# Values of Poisson's ratio and effective hole mass for crystals of space group Pm-3m

This table lists the Poisson's ratio and effective hole mass of 14 crystals of space group Pm-3m, calculated with PBE in VASP 6.6.1.

| crystal | Poisson's ratio | hole mass (mₑ) |
|---|---|---|
| Li8SeS3 | 0.18 | 0.686 |
| Li8Se3S | 0.19 | 0.615 |
| Ca3PF3 | 0.22 | 0.503 |
| Sc3InN4 | 0.22 | 0.561 |
| Na4BrF3 | 0.24 | 1.810 |
| Na4Br3F | 0.25 | 1.865 |
| Ba4Se3S | 0.25 | 0.513 |
| Ba4TeSe3 | 0.25 | 0.449 |
| Ba4SeS3 | 0.25 | 0.550 |
| BaPb3Se4 | 0.27 | 0.173 |
| K3TlCl4 | 0.28 | 0.462 |
| Ca3PbF8 | 0.31 | 2.321 |
| Ba3CaCl8 | 0.36 | 1.201 |
| Ba3CaBr8 | 0.38 | 0.934 |

The effective hole mass doesn't follow the Poisson's ratio in any obvious pattern across this table. Among these, Ca3PbF8 has the largest effective hole mass (2.321 mₑ) and BaPb3Se4 has the smallest effective hole mass (0.173 mₑ).